**Computed values for tin-doped crystals: distance to the site's neighbours and change in volume per atom**

Below are the distance to the site's neighbours and change in volume per atom of 14 tin-doped crystals. All values come from calculations with GFN1-xTB in tblite.

| crystal | crystal structure | defect | mean distance to neighbours (Å) | change in volume (%) |
|---|---|---|---|---|
| BN | zinc blende | Sn-doped, cell of 54 atoms | 2.0066 | 5.65 |
| Ti5CN4 | I4/m | Sn-doped, cell of 30 atoms | 2.1211 | −2.11 |
| BP | Imm2 | Sn-doped, −1.2% biaxial strain in the (110) plane, cell of 32 atoms | 2.1494 | 1.03 |
| TiN | I4/mmm | Sn-doped, +2.25% biaxial strain in the (001) plane, cell of 32 atoms | 2.1500 | −0.92 |
| Al3In3AsP5 | P3m1 | Sn-doped, cell of 48 atoms | 2.5786 | −0.36 |
| GaAs | I-4m2 | Sn-doped, −3% biaxial strain in the (001) plane, cell of 32 atoms | 2.5819 | 1.45 |
| GaP | wurtzite | Sn-doped, +0.75% biaxial strain in the (0001) plane, cell of 36 atoms | 2.5953 | 0.71 |
| Al3GaAsP3 | Pmm2 | Sn-doped, cell of 32 atoms | 2.6303 | 1.24 |
| SiGe | Imm2 | Sn-doped, cell of 32 atoms | 2.6347 | 0.79 |
| Ge | diamond | Sn-doped, cell of 32 atoms | 2.6631 | 0.75 |
| Al7As5P2 | R3m | Sn-doped, cell of 56 atoms | 2.6783 | 0.90 |
| Al5As4P | I-4m2 | Sn-doped, cell of 50 atoms | 2.6890 | 1.27 |
| GaAlAs2 | Pmn2_1 | Sn-doped, cell of 32 atoms | 2.6941 | 1.33 |
| Ti | fcc | Sn-doped, cell of 27 atoms | 2.9878 | −0.24 |

In this table, the change in volume per atom and the distance to the site's neighbours show no clear relation to each other.